Crystals that contain platinum: degree of spin polarisation near the Fermi level, Fermi velocity and net spin moment per atom

For 17 crystals that contain platinum, the degree of spin polarisation near the Fermi level, Fermi velocity and net spin moment per atom were computed at the revPBE level with FLEUR. The results are collected in the table. Prior to these calculations, all structures were relaxed using PBEsol.

```
crystal	structure	degree of spin polarisation (%)	mean Fermi velocity (×10⁵ m/s)	net moment per atom (μB)
MnPt3	Cu3Au type	26.07	4.23	1.061
CoNiPt2	I-4m2	56.78	3.00	0.809
MnCuPt	P3m1	34.78	4.05	1.245
FeCoPt2	Pmmm	58.90	3.23	1.389
NiPt	WC type	74.57	2.51	0.542
MnCoPdPt	Pmmm	23.02	2.81	1.422
FeCoNiPt	Pmmm	44.78	3.75	1.404
MnFeNiPt	Pmmm	24.49	2.89	1.435
Cu2PtRh	I-4m2	10.22	2.01	0.138
FeNiPdPt	Pmmm	54.50	3.24	1.172
MnNiPtRu	Pmmm	33.25	3.11	0.699
FePt	CsCl type	79.73	3.29	1.712
VPt3	Cu3Au type	71.69	2.67	0.322
Fe2CoPt	Pmmm	57.08	3.07	1.819
Fe2NiPt	Pmmm	42.48	4.30	1.599
MnAlFePt	F-43m	86.03	1.54	1.006
CoCuPt	P3m1	62.50	3.76	0.642
```

For these crystals, the degree of spin polarisation near the Fermi level cannot be judged from the Fermi velocity, as no clear trend is seen. Among the crystals listed, MnAlFePt has the highest degree of spin polarisation near the Fermi level, at 86.03 %, and Cu2PtRh the lowest, at 10.22 %.